Table of electron affinity and minimum direct gap across sheets that contain lead

The following table gives calculated electron affinity and minimum direct gap for 6 sheets that contain lead. The calculations used r2SCAN+D3(BJ) and were carried out in VASP.

```
crystal,form,electron affinity (eV),minimum direct gap (eV)
PbI2,"parallel, I over I",3.7,3.1
SnPbI6,2 layers,5.3,1.1
PbO,2 layers,2.1,3.1
ZrPbBr6,2 layers,4.2,3.0
PbF4,3 layers,8.4,2.8
HgPbTe2,single layer,4.7,0.7
```

Sorting by minimum direct gap and by electron affinity gives broadly opposite orders, since crystals with a larger minimum direct gap tend to have a smaller electron affinity. PbF4 and HgPbTe2 go against this tendency. The minimum direct gap of PbF4 (2.8 eV) is larger than that of HgPbTe2 (0.7 eV), yet its electron affinity (8.4 eV) is larger than the electron affinity of HgPbTe2 (4.7 eV).